The following table contains calculated values of Fermi velocity and density of states near the Fermi level for 8 crystals of two elements. The calculations were carried out in Quantum ESPRESSO with rSCAN. The crystal structures used here had been relaxed beforehand with a different method, r2SCAN. No calculation is needed for the mean atomic mass, since it follows from the formula of each crystal.

| crystal | structure | mean Fermi velocity (×10⁵ m/s) | mean atomic mass (u) | DOS within 0.2 eV of the Fermi level (states/eV per atom) |
|---|---|---|---|---|
| Pd3Pt | P-6m2 | 2.60 | 128.59 | 2.07 |
| PtS | wurtzite | 4.39 | 113.57 | 0.75 |
| PtS | rock salt | 11.08 | 113.57 | 0.46 |
| AgMo | Cmmm | 5.96 | 101.91 | 0.65 |
| NbAg | CsCl type | 3.54 | 100.39 | 0.74 |
| CsO2 | I4/mmm | 0.94 | 54.97 | 2.29 |
| RbO | rock salt | 1.26 | 50.73 | 3.71 |
| AlNi | CsCl type | 8.01 | 42.84 | 0.38 |

For PtS (rock salt), the Fermi velocity is highest in the table, at 11.08 ×10⁵ m/s. For CsO2, it is lowest, at 0.94 ×10⁵ m/s. When the crystals are compared in pairs, the one with the higher density of states near the Fermi level usually has the lower Fermi velocity. The trend does not hold everywhere. Compared with NbAg, PtS (wurtzite) has a higher density of states near the Fermi level (0.75 states/eV per atom against 0.74 states/eV per atom), but its Fermi velocity is higher (4.39 ×10⁵ m/s against 3.54 ×10⁵ m/s).